### Computed outward shift of the neighbours, maximum shift of a host atom and defect formation energy of point defects in crystals that contain copper

The table lists outward shift of the neighbours, maximum shift of a host atom and defect formation energy for 10 point defects in crystals that contain copper. All values were calculated with MACE-MPA-0 in MACE 0.3.16.

```
crystal	crystal structure	defect	mean outward shift of neighbours (Å)	max. shift of a host atom (Å)	defect formation energy (eV)
CdCu2SnS4	I-42m	Cd-on-S antisite, cell of 32 atoms	0.31	0.63	1.7
Cu2HgSnSe4	I-42m	Sn-on-Se antisite, cell of 32 atoms	0.10	0.34	1.1
SrCuP	P6_3/mmc	P vacancy, cell of 23 atoms	0.34	0.34	3.5
InCu7O4	P2/m	Cu vacancy (site 2 of 4), cell of 23 atoms	0.01	0.29	-0.3
SrCaCu2O4	P4/mmm	O vacancy, cell of 31 atoms	0.02	0.17	2.4
Ga5CuSe8	P-42m	Ga vacancy (site 2 of 2), cell of 27 atoms	0.14	0.14	2.7
AlCu3	Pmmm	Al vacancy, cell of 31 atoms	-0.04	0.09	1.5
ScIn2Cu3O6	C2/m	Cu vacancy (site 1 of 2), cell of 35 atoms	0.08	0.08	0.7
Nb2AlCu	Pmmm	Nb-on-Cu antisite, cell of 32 atoms	0.04	0.06	0.4
ScInCu2O4	P-3m1	Cu-on-In antisite, −1% biaxial strain in the (0001) plane, cell of 32 atoms	-0.05	0.05	2.7
```

Of all entries, the P vacancy in SrCuP has the largest outward shift of the neighbours (0.34 Å). The Cu-on-In antisite in ScInCu2O4 has the smallest (-0.05 Å). On the whole, the outward shift of the neighbours follows the maximum shift of a host atom upward. One exception involves the Cu vacancy in InCu7O4 and the Cu vacancy in ScIn2Cu3O6. Of the two, the Cu vacancy in InCu7O4 has the larger maximum shift of a host atom, 0.29 Å to 0.08 Å. Its outward shift of the neighbours, at 0.01 Å, is smaller than the 0.08 Å of the Cu vacancy in ScIn2Cu3O6. The Al vacancy in AlCu3 and the Nb-on-Cu antisite in Nb2AlCu form one more exception. The Al vacancy in AlCu3 has the larger maximum shift of a host atom of the two, 0.09 Å against 0.06 Å. Its outward shift of the neighbours is smaller all the same, -0.04 Å against 0.04 Å.